Calculated band gaps for crystals of space group R3m that contain nitrogen

For 8 crystals of space group R3m that contain nitrogen we calculated band gaps with LDA, using CP2K, and collected the results in the table. The crystal structures had been relaxed with PBEsol before these calculations. The column for mean atomic mass is taken from the formula, not from the calculations.

```
crystal    mean atomic mass (u)  band gap (eV)
GaBSbN                    54.08            0.0
B4As2PN                   29.76            0.2
AlFe3N4                   31.32            0.0
Al5Ga2N7                  26.60            2.9
ScGaN2                    35.67            2.2
Y5Ga2N7                   48.72            0.9
Ga4As2PN                  59.21            0.0
ScAl2B2N5                 19.06            2.3
```

There is a tendency for the band gap to be smaller in crystals whose mean atomic mass is higher. The tendency does not hold for ScGaN2 and B4As2PN. The mean atomic mass of ScGaN2 is higher, at 35.67 u against 29.76 u, but its band gap is larger: 2.2 eV against 0.2 eV. The 3 crystals that contain aluminium have a mean band gap of 1.7 eV. The others average 0.7 eV.